Maximum gap near the Fermi level, distance to the site's neighbours and substitution energy of fluorine-doped crystals that contain oxygen

The table below lists the maximum gap near the Fermi level, distance to the site's neighbours and substitution energy of 12 fluorine-doped crystals that contain oxygen, calculated with PBE in Quantum ESPRESSO.

```
crystal    crystal structure                                                              defect  max. gap near the Fermi level (eV)  mean distance to neighbours (Å)  substitution energy (eV)
La2O3                  P-3m1                                           F-doped, cell of 30 atoms                                 3.9                           2.5142                      0.92
ZrHf2TiO8               Pmm2                                           F-doped, cell of 24 atoms                                 3.5                           2.0534                      0.66
CsHSO4                P2_1/c                                           F-doped, cell of 28 atoms                                 3.0                           1.7226                      0.36
Ba2ZrTiO6               P4mm                                           F-doped, cell of 40 atoms                                 2.4                           2.2185                      0.39
Ta2Pb2O7               Fd-3m                                           F-doped, cell of 44 atoms                                 2.4                           2.4364                     -0.77
TiO2                I4_1/amd  F-doped, +2.4% biaxial strain in the (001) plane, cell of 30 atoms                                 2.1                           2.1543                     -0.59
BaTiO3                  Amm2                                           F-doped, cell of 30 atoms                                 2.1                           2.1677                     -0.33
BaSrTi2O6               P4mm                                           F-doped, cell of 40 atoms                                 1.9                           2.1283                     -0.58
MgZnO2                  P3m1                                           F-doped, cell of 36 atoms                                 1.5                           2.1871                      0.31
Li2PdP2O7               Imma                                           F-doped, cell of 24 atoms                                 0.9                           1.8541                      1.34
Mn3Cd2O8              P6_3mc                                           F-doped, cell of 26 atoms                                 0.6                           2.1386                     -0.56
ZnO                rock salt                                           F-doped, cell of 32 atoms                                 0.4                           2.2820                      0.10
```

The substitution energy does not follow the distance to the site's neighbours in any obvious pattern here. Of all the crystals here, F-doped La2O3 has the largest distance to the site's neighbours (2.5142 Å), while F-doped CsHSO4 has the smallest (1.7226 Å).

The defects are neutral, and their energies are for atoms exchanged with the pure elements.